The workflow computed volume per atom and formation energy for 13 crystals that contain tellurium. It used SevenNet-l3i5 as the method and SevenNet 0.13.0 as the program. The results are collected in the following table. Mean atomic masses are taken from the chemical formulas. They are not outputs of the calculations.

```json
[
  {"crystal": "CsGaTeSe (Pmm2)", "volume per atom (Å³)": 40.671, "formation energy (eV/atom)": -0.7262, "mean atomic mass (u)": 102.30},
  {"crystal": "ZnTe (P6_422)", "volume per atom (Å³)": 26.649, "formation energy (eV/atom)": -0.3319, "mean atomic mass (u)": 96.49},
  {"crystal": "MnNiTe2 (R-3m)", "volume per atom (Å³)": 19.774, "formation energy (eV/atom)": -0.0751, "mean atomic mass (u)": 92.21},
  {"crystal": "Mn2CdTe3 (P-3m1)", "volume per atom (Å³)": 25.318, "formation energy (eV/atom)": -0.1795, "mean atomic mass (u)": 100.85},
  {"crystal": "Cd3HgTeS3 (Cm)", "volume per atom (Å³)": 28.732, "formation energy (eV/atom)": -0.4536, "mean atomic mass (u)": 95.20},
  {"crystal": "AgSbTeSe (I-4m2)", "volume per atom (Å³)": 26.420, "formation energy (eV/atom)": -0.0624, "mean atomic mass (u)": 109.05},
  {"crystal": "Zn4Te3S (P-43m)", "volume per atom (Å³)": 27.106, "formation energy (eV/atom)": -0.5241, "mean atomic mass (u)": 84.55},
  {"crystal": "SiTeS (I2_12_12_1)", "volume per atom (Å³)": 29.445, "formation energy (eV/atom)": -0.3171, "mean atomic mass (u)": 62.58},
  {"crystal": "Ge2TeS (Cm)", "volume per atom (Å³)": 25.032, "formation energy (eV/atom)": -0.1482, "mean atomic mass (u)": 76.23},
  {"crystal": "YInTeSe (Ima2)", "volume per atom (Å³)": 30.252, "formation energy (eV/atom)": -0.9582, "mean atomic mass (u)": 102.57},
  {"crystal": "ZrGeTe4 (Cmc2_1)", "volume per atom (Å³)": 32.035, "formation energy (eV/atom)": -0.5253, "mean atomic mass (u)": 112.38},
  {"crystal": "Ge2TeSe (R-3m)", "volume per atom (Å³)": 24.994, "formation energy (eV/atom)": -0.1411, "mean atomic mass (u)": 87.96},
  {"crystal": "Eu2TeSe (R-3m)", "volume per atom (Å³)": 32.425, "formation energy (eV/atom)": -1.8431, "mean atomic mass (u)": 127.62}
]
```

Of all crystals in the table, CsGaTeSe has the largest volume per atom, with 40.671 Å³. MnNiTe2 has the smallest, with 19.774 Å³. Crystals with a higher formation energy mostly have a smaller volume per atom. The tendency does not hold for every pair. For AgSbTeSe, the formation energy is higher than for Ge2TeS (−0.0624 eV/atom and −0.1482 eV/atom), but the volume per atom is larger (26.420 Å³ and 25.032 Å³). Whether each crystal can be made is not determined by calculations of this kind. Some are known only on paper.